This table gives mean nearest-neighbour distance and formation energy for 9 crystals of 5 elements. Calculations done in VASP at the PBE+D3(BJ) level.

```json
[
  {"crystal": "Nb3MoTe3Se2S3", "structure": "Pm", "mean nearest-neighbour distance (Å)": 2.5448, "formation energy (eV/atom)": -0.7562},
  {"crystal": "ScBi2SbTe3S3", "structure": "Cm", "mean nearest-neighbour distance (Å)": 2.7555, "formation energy (eV/atom)": -0.6004},
  {"crystal": "Bi3Sb4AsTe6Se6", "structure": "Pm", "mean nearest-neighbour distance (Å)": 2.9201, "formation energy (eV/atom)": -0.2267},
  {"crystal": "TaNbW2Se4S4", "structure": "Pm", "mean nearest-neighbour distance (Å)": 2.4652, "formation energy (eV/atom)": -0.8653},
  {"crystal": "Bi2Sb2Te2Se3S", "structure": "Cm", "mean nearest-neighbour distance (Å)": 2.8819, "formation energy (eV/atom)": -0.2582},
  {"crystal": "Bi4Sb3AsTe6Se6", "structure": "Pm", "mean nearest-neighbour distance (Å)": 2.9386, "formation energy (eV/atom)": -0.2507},
  {"crystal": "GaInSb2Te2Se4", "structure": "Cm", "mean nearest-neighbour distance (Å)": 2.7967, "formation energy (eV/atom)": -0.2858},
  {"crystal": "Sr2CaCu2Bi2O8", "structure": "I4/mmm", "mean nearest-neighbour distance (Å)": 2.1580, "formation energy (eV/atom)": -1.7370},
  {"crystal": "AlGa3In4Se5S3", "structure": "Pm", "mean nearest-neighbour distance (Å)": 2.4749, "formation energy (eV/atom)": -0.5619}
]
```

Formation energy runs from −1.7370 eV/atom for Sr2CaCu2Bi2O8 up to −0.2267 eV/atom for Bi3Sb4AsTe6Se6. Most crystals here follow one pattern. The larger the mean nearest-neighbour distance, the higher the formation energy. A few break it. Nb3MoTe3Se2S3 is an exception with respect to AlGa3In4Se5S3. Its mean nearest-neighbour distance is larger (2.5448 Å against 2.4749 Å), but its formation energy is lower (−0.7562 eV/atom against −0.5619 eV/atom). Mean formation energy for the 6 crystals that contain tellurium: −0.3963 eV/atom. For the rest: −1.0547 eV/atom.